## Computed band gap, ionisation energy and electron affinity of films that contain phosphorus

The table lists 10 films that contain phosphorus together with their band gap, ionisation energy and electron affinity, calculated with LDA in CP2K. The crystal structures had previously been relaxed with r2SCAN.

| crystal | crystal structure | film | band gap (eV) | ionisation energy (eV) | electron affinity (eV) |
|---|---|---|---|---|---|
| GaAlP2(11-20) | P3m1 | 3.8 Å | 1.990 | 6.01 | 4.02 |
| Al4As3P(010) | Cm | 4.0 Å | 2.043 | 5.84 | 3.79 |
| Al5SbAs3P(010) | Cm | 4.1 Å | 1.952 | 5.76 | 3.81 |
| ZnSiP2(110) | I-42d | 7.6 Å | 0.943 | 5.72 | 4.77 |
| Al2InBP4(11-20) | P3m1 | 7.5 Å | 1.307 | 5.44 | 4.13 |
| In3As2P(100) | Imm2 | 4.3 Å | 1.610 | 5.33 | 3.72 |
| In5As4P(100) | I-4m2 | 4.3 Å | 1.428 | 5.24 | 3.81 |
| Mg2PCl(11-20) | P-6m2 | 13.4 Å | 1.034 | 5.16 | 4.13 |
| In5AsP3N(010) | Imm2 | 8.2 Å | 0.263 | 5.08 | 4.82 |
| Ga2In3P5(100) | C2 | 9.0 Å | 1.053 | 4.71 | 3.66 |

Crystals with a larger band gap tend to have a higher ionisation energy as well. An exception is In5As4P(100) compared with ZnSiP2(110). Although In5As4P(100) has the larger band gap, 1.428 eV against 0.943 eV, its ionisation energy of 5.24 eV is lower than the 5.72 eV of ZnSiP2(110).